This table gives calculated values of volume per atom and formation energy for 15 crystals that contain copper. The calculations were done with r2SCAN in GPAW.

| crystal | volume per atom (Å³) | formation energy (eV/atom) |
|---|---|---|
| In3Cu2 (C2/m) | 19.343 | 0.1106 |
| VCu3Se4 (P-43m) | 21.932 | -0.5781 |
| ZnCdCu4Ge2Se8 (Amm2) | 22.491 | -0.4227 |
| AlCu (CsCl type) | 12.994 | -0.1722 |
| CuPt (CsCl type) | 13.518 | -0.1234 |
| CuAg2Sn (Pmn2_1) | 17.338 | 0.0805 |
| CdCu2S2 (I4/mmm) | 16.607 | -0.2059 |
| Al3Cu3Ir2 (P3m1) | 14.378 | -0.3977 |
| Cu2SnS3 (Cc) | 20.077 | -0.4422 |
| TiCu2HgS4 (I-42m) | 20.320 | -0.7443 |
| Cu2ZnSnS4 (I-42m) | 19.846 | -0.5938 |
| GaCuHg2S4 (Ama2) | 22.206 | -0.4739 |
| Ta2Cu5Rh (Amm2) | 13.585 | 0.0223 |
| TaCu5 (P6_322) | 12.785 | 0.1790 |
| InCu (R-3m) | 17.717 | 0.1515 |

The formation energy ranges from -0.7443 eV/atom for TiCu2HgS4 up to 0.1790 eV/atom for TaCu5. Broadly speaking, where the volume per atom is larger, the formation energy is lower. Compare InCu with AlCu. Although InCu has the larger volume per atom of the two (17.717 Å³ and 12.994 Å³), its formation energy of 0.1515 eV/atom is higher than the -0.1722 eV/atom of AlCu. The 5 crystals that contain sulfur have a mean formation energy of -0.4920 eV/atom, while the rest have a mean of -0.1150 eV/atom.